### Calculated Poisson's ratio and lattice parameter a for crystals of space group P-6 that contain palladium

For 10 crystals of space group P-6 that contain palladium, the table gives the Poisson's ratio and lattice parameter a as calculated with MACE-MPA-0 in MACE.

```
crystal,Poisson's ratio,a (Å)
Y3Al3NiPd2,0.3195,7.20
Y3Al3Ni2Pd,0.2979,7.14
Pd6SiGeSn,0.3728,6.80
Pd6SiGe2,0.3703,6.67
Pd4SiGe,0.3610,6.62
Pd6Si2Ge,0.3618,6.60
Pd3Pt3Si2Ge,0.3861,6.54
Pd3Ru3Si2Ge,0.3507,6.47
Pd3Ir3Si2Ge,0.3570,6.41
Co3Pd3Si2Ge,0.3252,6.11
```

The lattice parameter a says little about the Poisson's ratio in this set of crystals. The Poisson's ratio ranges from 0.2979 for Y3Al3Ni2Pd to 0.3861 for Pd3Pt3Si2Ge.